**Calculated mean nearest-neighbour distance and minimum direct gap for crystals that contain zirconium**

This entry gives mean nearest-neighbour distance and minimum direct gap for 6 crystals that contain zirconium. The values come from LDA calculations in VASP.

| crystal | structure | mean nearest-neighbour distance (Å) | minimum direct gap (eV) |
|---|---|---|---|
| ZrGeO4 | I4_1/a | 1.846 | 4.0 |
| ZrSi3O8 | Cmmm | 1.805 | 2.8 |
| ZrSiO4 | P-4m2 | 1.881 | 2.3 |
| ZrTi2Pb3O9 | Cmmm | 2.073 | 2.0 |
| ZrSi5C6 | P3m1 | 1.902 | 0.7 |
| ZrC | zinc blende | 2.173 | 0.5 |

A larger minimum direct gap mostly goes with a smaller mean nearest-neighbour distance in this table. ZrGeO4 goes against this: its minimum direct gap is larger than that of ZrSi3O8 (4.0 eV against 2.8 eV), yet its mean nearest-neighbour distance is larger (1.846 Å against 1.805 Å). For mean nearest-neighbour distance, the top value is 2.173 Å, for ZrC. The bottom value is 1.805 Å, for ZrSi3O8.